Crystals of three elements and their maximum zone-centre phonon frequency without LO shift, volume per atom and density

Below, the table shows the maximum zone-centre phonon frequency without LO shift, volume per atom and density of 11 crystals of three elements, as we calculate them with GFN1-xTB in tblite.

```
crystal    structure  max. phonon at Γ, no LO shift (cm⁻¹)  volume per atom (Å³)  density (g/cm³)
CdAgC12       P6/mmm                                1480.4                14.688              2.9
LiInC12       P6/mmm                                1420.2                10.869              2.9
Si2GeN4         Imma                                 739.8                 9.420              4.7
TiMoS4          Cmmm                                 354.9                18.971              4.0
In5SbP4         Imm2                                 344.1                27.820              4.9
In2AsP        Pmn2_1                                 337.8                27.254              5.1
In8As7P           Pm                                 327.9                27.896              5.5
Al3SbAs4       P-43m                                 321.4                23.727              4.4
Ga2AsP            C2                                 318.8                23.204              4.4
Ga5In2As7        R3m                                 260.9                24.430              5.4
Ge4Sn5Pb         R3m                                 238.2                30.589              5.9
```

The highest maximum zone-centre phonon frequency without LO shift we find is that of CdAgC12, 1480.4 cm⁻¹, and the lowest maximum zone-centre phonon frequency without LO shift is that of Ge4Sn5Pb, 238.2 cm⁻¹. As a rule, the table shows a lower maximum zone-centre phonon frequency without LO shift for crystals whose density is higher. In2AsP does not follow this trend. Its density is higher than that of Ga2AsP (5.1 g/cm³ against 4.4 g/cm³), but its maximum zone-centre phonon frequency without LO shift is higher (337.8 cm⁻¹ against 318.8 cm⁻¹). If we split the table, the 5 crystals that contain arsenic reach a mean maximum zone-centre phonon frequency without LO shift of 313.4 cm⁻¹, and the rest reach 762.9 cm⁻¹.